For each of 11 crystals that contain potassium, volume per atom and electronic permittivity are given. These were obtained with PBEsol, run in Quantum ESPRESSO.

```
crystal  structure  volume per atom (Å³)  electronic relative permittivity
KAg3Br4      Pm-3m                 25.12                               5.4
KNaTe         Pnma                 33.03                               4.5
KCuO2         Cmcm                 17.01                               3.9
KAuO2         Cmcm                 19.13                               3.6
K3ZnH5      I4/mcm                 16.51                               3.1
KB3H3        Fm-3m                 11.72                               3.0
K2PdCl4     P4/mmm                 28.27                               2.8
K2HBr       P4/mmm                 30.70                               2.7
KBrO3       P2_1/m                 18.35                               2.6
KN3         P4/mmm                 17.04                               2.5
Cs3KCl4      Pm-3m                 38.80                               2.5
```

The electronic permittivity and the volume per atom vary independently of each other in this set, as far as can be seen.